The formation energy and minimum direct gap shown for the following 10 crystals of space group Amm2 were obtained by calculation, with PBE as the method and CP2K as the code.

```json
[
  {"crystal": "RbHf2AlS5O", "formation energy (eV/atom)": -1.5390, "minimum direct gap (eV)": 1.35},
  {"crystal": "BaSn2PbO6", "formation energy (eV/atom)": -1.6454, "minimum direct gap (eV)": 1.26},
  {"crystal": "ZrSn2Pb3O9", "formation energy (eV/atom)": -1.6706, "minimum direct gap (eV)": 2.04},
  {"crystal": "Ta3SbO10", "formation energy (eV/atom)": -2.3622, "minimum direct gap (eV)": 2.85},
  {"crystal": "Ba3Ti2PbO9", "formation energy (eV/atom)": -2.5918, "minimum direct gap (eV)": 1.78},
  {"crystal": "Sr2ZrSnO6", "formation energy (eV/atom)": -2.6581, "minimum direct gap (eV)": 2.58},
  {"crystal": "Ca2HfSnO6", "formation energy (eV/atom)": -2.6639, "minimum direct gap (eV)": 2.92},
  {"crystal": "CaZr3Pb2O9", "formation energy (eV/atom)": -2.7143, "minimum direct gap (eV)": 3.32},
  {"crystal": "Ba2CaHf3O9", "formation energy (eV/atom)": -3.3945, "minimum direct gap (eV)": 4.00},
  {"crystal": "Zr3HfO8", "formation energy (eV/atom)": -3.4455, "minimum direct gap (eV)": 4.25}
]
```

Crystals with a larger minimum direct gap tend to have a lower formation energy. The trend does not hold for RbHf2AlS5O and BaSn2PbO6. Although RbHf2AlS5O has a larger minimum direct gap (1.35 eV versus 1.26 eV), its formation energy is higher, at -1.5390 eV/atom compared with -1.6454 eV/atom. Taking only the 3 crystals that contain calcium, the formation energy averages -2.9242 eV/atom. The remaining crystals average -2.2732 eV/atom.